# Band gap and formation energy for crystals that contain iodine

Calculated band gap and formation energy of 10 crystals that contain iodine are given below. Method: PBE. Program: SIESTA. The column of mean atomic mass follows directly from each formula.

| crystal | mean atomic mass (u) | band gap (eV) | formation energy (eV/atom) |
|---|---|---|---|
| CuPtAsI (P3m1) | 115.1 | 0.00 | 0.0080 |
| RbIO4 (F-43m) | 46.1 | 1.80 | -0.3643 |
| BiSeI (Pnma) | 138.3 | 1.58 | -0.5298 |
| LiAg3I4 (C2/m) | 104.8 | 1.33 | -0.6175 |
| NaPb2IO6 (Fm-3m) | 66.0 | 2.47 | -0.7748 |
| Cs2GeSnI6 (P4/m) | 121.9 | 0.47 | -1.1559 |
| Hg3PIO4 (P2_13) | 91.5 | 1.89 | -1.2025 |
| LiI (rock salt) | 66.9 | 4.31 | -1.4244 |
| KNa3I4 (Pm-3m) | 77.0 | 3.63 | -1.6342 |
| Ba4ICl3F4 (I4mm) | 71.5 | 5.21 | -3.4989 |

In most cases, the higher the formation energy, the smaller the band gap. One exception: RbIO4, with formation energy -0.3643 eV/atom, has a band gap of 1.80 eV, while Cs2GeSnI6, with formation energy -1.1559 eV/atom, has 0.47 eV. So RbIO4 has the higher formation energy but its band gap is larger. The largest band gap belongs to Ba4ICl3F4, at 5.21 eV. The smallest belongs to CuPtAsI, at 0.00 eV.